Values of minimum direct gap, ionisation energy and electron affinity were computed with LDA in CP2K 2026.2 for 8 films that contain tellurium. They are listed below. The crystal structures had been relaxed with PBE before these calculations.

| crystal | crystal structure | film | minimum direct gap (eV) | ionisation energy (eV) | electron affinity (eV) |
|---|---|---|---|---|---|
| ZnCd2Hg2Te5(11-20) | R3m | 4.6 Å | 1.778 | 5.5 | 3.7 |
| Zn4TeSeS2(010) | Cm | 8.1 Å | 1.931 | 5.8 | 3.9 |
| Zn5Te2Se2S(11-20) | R3m | 6.2 Å | 1.774 | 5.7 | 3.9 |
| Cd3TeSeS(010) | Cm | 4.4 Å | 2.004 | 5.9 | 3.9 |
| Mg6Te2SeS3(10-10) | P31m | 12.8 Å | 2.277 | 6.2 | 3.9 |
| Ge5Te4S(010) | Cm | 4.2 Å | 0.916 | 5.0 | 4.2 |
| BiSbTe2S(010) | C2/m | 8.4 Å | 0.919 | 5.1 | 4.3 |
| BiSb3Te4Se2(010) | Cm | 6.3 Å | 0.588 | 5.1 | 4.5 |

Of all crystals in the table, Mg6Te2SeS3(10-10) has the largest minimum direct gap, at 2.277 eV. BiSb3Te4Se2(010) has the smallest, at 0.588 eV. A higher ionisation energy usually goes together with a larger minimum direct gap in this table. Zn5Te2Se2S(11-20) has a higher ionisation energy than ZnCd2Hg2Te5(11-20) (5.7 eV against 5.5 eV), but its minimum direct gap is smaller (1.774 eV against 1.778 eV).